With LDA in CP2K, the minimum direct gap and ionisation energy were calculated for 11 films that contain selenium. The table collects the results. Before these calculations, the crystal structures had been relaxed with r2SCAN.

| crystal | crystal structure | film | minimum direct gap (eV) | ionisation energy (eV) |
|---|---|---|---|---|
| Zn5SeS4(100) | Imm2 | 5.7 Å | 2.3 | 6.0 |
| LaSeF(11-20) | P6_3/mmc | 8.4 Å | 2.0 | 5.2 |
| CaSe(001) | rock salt | 14.7 Å | 2.1 | 5.1 |
| Cd2SeS(11-20) | P3m1 | 6.3 Å | 1.8 | 6.1 |
| CdHg2Te2Se(11-20) | P3m1 | 9.2 Å | 0.9 | 5.3 |
| InAgSe2(110) | I-42d | 8.6 Å | 1.0 | 5.8 |
| Cd3Te2Se(010) | Imm2 | 20.2 Å | 0.8 | 5.4 |
| TlAgSe(010) | Pnma | 11.5 Å | 1.0 | 5.1 |
| CdPbTeSe(11-20) | R3m | 8.5 Å | 1.4 | 5.1 |
| Zn2CdSe3(11-20) | P3m1 | 6.1 Å | 1.7 | 5.8 |
| CdPbSeS(11-20) | R3m | 6.1 Å | 1.8 | 5.2 |

A mean ionisation energy of 5.8 eV is found for the 3 crystals that contain sulfur, and one of 5.3 eV for all others. Knowing the ionisation energy of a crystal here says little about its minimum direct gap.